The following table collects the substitution energy, distance to the site's neighbours and change in volume per atom for 11 palladium-doped crystals. Every entry comes from a calculation with MACE-MPA-0 in MACE 0.3.16.

```
crystal     crystal structure                      defect  substitution energy (eV)  mean distance to neighbours (Å)  change in volume (%)
SnO2                 I4_1/amd  Pd-doped, cell of 30 atoms                      4.25                            2.079                 −0.74
LiNbO3                    R3c  Pd-doped, cell of 40 atoms                      9.82                            2.029                 −0.64
TaCo2Ru                P4/mmm  Pd-doped, cell of 32 atoms                     −0.20                            2.668                  0.20
LuCu5                   F-43m  Pd-doped, cell of 24 atoms                     −1.10                            2.937                  0.43
AlCu                NiAs type  Pd-doped, cell of 36 atoms                     −1.38                            2.714                  0.46
Fe3Ni13                 P-6m2  Pd-doped, cell of 48 atoms                      0.22                            2.561                  1.03
V3Co2NiSi3               P3m1  Pd-doped, cell of 36 atoms                      0.36                            2.492                  1.21
FeNi3              Cu3Au type  Pd-doped, cell of 32 atoms                      0.62                            2.565                  1.22
SiC                    P6_3mc  Pd-doped, cell of 48 atoms                      3.96                            2.079                  1.27
Al2Ni3Cu3               P-4m2  Pd-doped, cell of 32 atoms                     −0.22                            2.609                  1.39
CoSi                    P2_13  Pd-doped, cell of 32 atoms                      0.84                            2.595                  1.78
```

Here the two properties run against each other: where the substitution energy is higher, the distance to the site's neighbours is usually smaller. An exception appears with Pd-doped CoSi and Pd-doped Fe3Ni13. Although Pd-doped CoSi has the higher substitution energy (0.84 eV against 0.22 eV), its distance to the site's neighbours of 2.595 Å is larger than the 2.561 Å of Pd-doped Fe3Ni13.

The defects are neutral, and their energies are for atoms exchanged with the pure elements.